### Table of band gaps for crystals that contain nitrogen

The values in this table are band gaps for 8 crystals that contain nitrogen, calculated in Quantum ESPRESSO 7.5 at the LDA level. The atomic positions and cell shapes were taken from a prior PBEsol relaxation. The mean atomic mass column comes from the chemical formula alone, not from the calculations.

```
crystal            mean atomic mass (u)  band gap (eV)
AlIn3Sb2N2 (Pmm2)                    80          0.000
ZrHfN2 (Pmma)                        74          0.000
YTi2N (P6_3/mmc)                     50          0.000
InAlN2 (Pmn2_1)                      42          1.067
YScAlN3 (P3m1)                       34          0.230
Si2GeN4 (Imma)                       26          1.779
Al2InB3N6 (P3m1)                     24          0.730
AlBN2 (Pmn2_1)                       16          4.035
```

On the whole, the mean atomic mass goes down as the band gap goes up: where the band gap is larger, the mean atomic mass is usually lower. The trend does not hold everywhere. InAlN2 has a larger band gap than YScAlN3 (1.067 eV vs. 0.230 eV), and still its mean atomic mass (42 u) is higher than that of YScAlN3 (34 u). Measured band gaps are usually larger than the ones LDA gives. These calculations do not show which of the crystals can be made in practice, and some are known only on paper.